## Calculated density and mean nearest-neighbour distance for crystals that contain manganese

This brief covers 16 crystals that contain manganese. Their density and mean nearest-neighbour distance were calculated with MACE-MPA-0, run in MACE 0.3.16. Unlike the other columns, the mean atomic mass comes from the formula alone.

```
crystal              density (g/cm³)  mean nearest-neighbour distance (Å)  mean atomic mass (u)
Sr2MnGaO5F (Pmmm)                5.5                               2.0960                  39.9
MnCoSi (Pnma)                    6.6                               2.3367                  47.3
Mn2Fe3 (Fmmm)                    8.2                               2.4297                  55.5
MnFe (R-3m)                      8.6                               2.4683                  55.4
MnPbS3 (P6_3mc)                  5.8                               2.4726                  71.7
MnFeCo9Pt (P3m1)                 9.9                               2.5055                  69.7
MnZnSe2 (P3m1)                   4.6                               2.5126                  69.6
Mn3Al4 (Immm)                    4.7                               2.5170                  39.0
TaMn6Al3As3 (P-6m2)              7.4                               2.5291                  62.8
Mn2CdReGe2 (Cccm)                8.8                               2.5761                  92.3
LaMnSi2 (Cmcm)                   5.4                               2.5804                  62.5
MnFeNi3PdPt2 (Amm2)             12.2                               2.5981                  97.9
LaMnSi (P4/nmm)                  5.9                               2.6419                  74.0
MnCoPt6 (P4/mmm)                17.8                               2.7562                 160.5
MnFePdPt5 (Amm2)                16.4                               2.7599                 149.1
MnAu (CsCl type)                12.6                               2.7858                 126.0
```

On the whole, the mean nearest-neighbour distance rises with the mean atomic mass. Mn2Fe3 and Mn3Al4 run against this: Mn2Fe3 has the higher mean atomic mass (55.5 u against 39.0 u), yet its mean nearest-neighbour distance is smaller, 2.4297 Å against 2.5170 Å. Similarly, MnPbS3 has a higher mean atomic mass than LaMnSi2, at 71.7 u compared with 62.5 u, while its mean nearest-neighbour distance is smaller, at 2.4726 Å compared with 2.5804 Å. MnAu has the largest mean nearest-neighbour distance (2.7858 Å), while Sr2MnGaO5F has the smallest mean nearest-neighbour distance (2.0960 Å).